**Effective hole mass, mean nearest-neighbour distance, effective electron mass and minimum direct gap of single layers**

The table below gives effective hole mass, mean nearest-neighbour distance, effective electron mass and minimum direct gap for 10 single layers, calculated with PBEsol using CP2K.

```
crystal,hole mass (mₑ),mean nearest-neighbour distance (Å),electron mass (mₑ),minimum direct gap (eV)
HgCl2,1.4,2.5204,0.698,2.46
Mo3Se2S4,0.6,2.4252,0.503,1.74
BiSbSe3,0.7,2.8422,0.114,1.06
Sn2BiPCl2,0.1,2.4794,0.087,0.34
GaSe,3.3,2.4562,0.146,2.10
InTe,0.8,2.8266,0.317,1.64
Sn2PNCl2,0.3,2.2653,0.175,0.65
GaS,3.5,2.3369,0.509,2.73
Sn2AsPCl2,0.2,2.4366,0.113,1.49
Sn2SbPCl2,0.2,2.4673,0.119,0.76
```

As a rule, the effective electron mass is larger where the minimum direct gap is larger. This is a tendency, not a strict law. Sn2AsPCl2 and Sn2PNCl2 are an example where the tendency fails: the minimum direct gap of Sn2AsPCl2 is larger (1.49 eV against 0.65 eV), and still its effective electron mass, 0.113 mₑ, is smaller than the 0.175 mₑ found for Sn2PNCl2. Of the crystals listed, HgCl2 has the largest effective electron mass (0.698 mₑ) and Sn2BiPCl2 the smallest (0.087 mₑ).